### A table of density, elastic constant C11 and elastic constant C13 for crystals that contain lanthanum

The density, elastic constant C11 and elastic constant C13 in this table came from SevenNet-l3i5+D3(BJ) calculations run in SevenNet, one for each of the 8 crystals that contain lanthanum.

| crystal | structure | density (g/cm³) | C11 (GPa) | C13 (GPa) |
|---|---|---|---|---|
| LaAgTeO | P3m1 | 6.39 | 72.0 | 36 |
| LaScF6 | P-3m1 | 4.17 | 132.0 | 23 |
| LaH2F | P6/mmm | 4.03 | 135.9 | 35 |
| LaScTaNbO8 | I-4 | 6.45 | 148.6 | 86 |
| Na2La2Si3O10 | I4/mmm | 5.21 | 164.0 | 34 |
| LaScTa2O8 | I-4 | 7.45 | 171.0 | 85 |
| LaYNb2O8 | I-4 | 5.61 | 203.5 | 74 |
| LaScNb2O8 | I-4 | 5.45 | 210.4 | 86 |

On the whole, density and elastic constant C13 moved together here. Where the density was higher, the elastic constant C13 was mostly higher. An exception we marked was LaAgTeO. Its density of 6.39 g/cm³ was higher than the 5.45 g/cm³ of LaScNb2O8, but its elastic constant C13 of 36 GPa came out lower than the 86 GPa of LaScNb2O8. For density, the range ran from 4.03 g/cm³ for LaH2F up to 7.45 g/cm³ for LaScTa2O8.